Elastic constant C11, volume per atom, elastic constant C33 and minimum optical phonon frequency: crystals that contain arsenic

Each of the 9 crystals that contain arsenic in this table has its elastic constant C11, volume per atom, elastic constant C33 and minimum optical phonon frequency given, calculated with PET-OMat-S+D3(BJ) in UPET 0.3.1.

```
crystal	C11 (GPa)	volume per atom (Å³)	C33 (GPa)	min. optical phonon at Γ (cm⁻¹)
Ga3AsN4 (P3m1)	250.5	12.5	192.4	35.5
Al4GaAs5 (R3m)	133.2	22.8	141.8	46.3
In2BAs2P (I-4m2)	117.6	22.0	123.2	47.7
Ga4In3As7 (R3m)	102.7	25.4	118.7	25.5
ScAsTeSe2 (R3m)	88.3	24.0	66.7	53.9
BaCd2AsP (P4mm)	79.9	29.5	63.1	54.1
BaMg2AsP (P4mm)	81.8	28.4	60.2	75.5
LuCuAsI (P3m1)	55.2	26.2	57.5	23.8
Cd2AsBr (R3m)	63.8	30.9	32.5	29.2
```

- The minimum optical phonon frequency ranges from 23.8 cm⁻¹ for LuCuAsI up to 75.5 cm⁻¹ for BaMg2AsP.
- The minimum optical phonon frequency and the elastic constant C11 vary here without any clear connection.
- Of the crystals here, 3 contain phosphorus. The minimum optical phonon frequency averages 59.1 cm⁻¹ among them and 35.7 cm⁻¹ among the rest.